## Zirconium-doped crystals and their calculated distance to the site's neighbours and gap between filled and empty levels

Listed below are the distance to the site's neighbours and gap between filled and empty levels of 8 zirconium-doped crystals, as calculated in the unnamed code with r2SCAN+rVV10.

| crystal | crystal structure | defect | mean distance to neighbours (Å) | gap between filled and empty levels (eV) |
|---|---|---|---|---|
| WS2 | P6_3/mmc | Zr-doped, cell of 24 atoms | 2.4971 | 0.00 |
| AlGaIn2O6 | R3 | Zr-doped, cell of 40 atoms | 2.0884 | 0.00 |
| BiFeO3 | R3c | Zr-doped, cell of 40 atoms | 2.0867 | 0.00 |
| SrHfO3 | I4/mcm | Zr-doped, cell of 40 atoms | 2.0839 | 4.63 |
| ZnS | wurtzite | Zr-doped, cell of 36 atoms | 2.5276 | 0.12 |
| Ca2VO3 | C2/m | Zr-doped, cell of 48 atoms | 2.2689 | 0.24 |
| Ta3N5 | Cmcm | Zr-doped, cell of 48 atoms | 2.1682 | 0.00 |
| SnS2 | CdI2 type | Zr-doped, cell of 27 atoms | 2.5884 | 1.37 |

The distance to the site's neighbours does not appear to follow the gap between filled and empty levels in any consistent way across this set of crystals.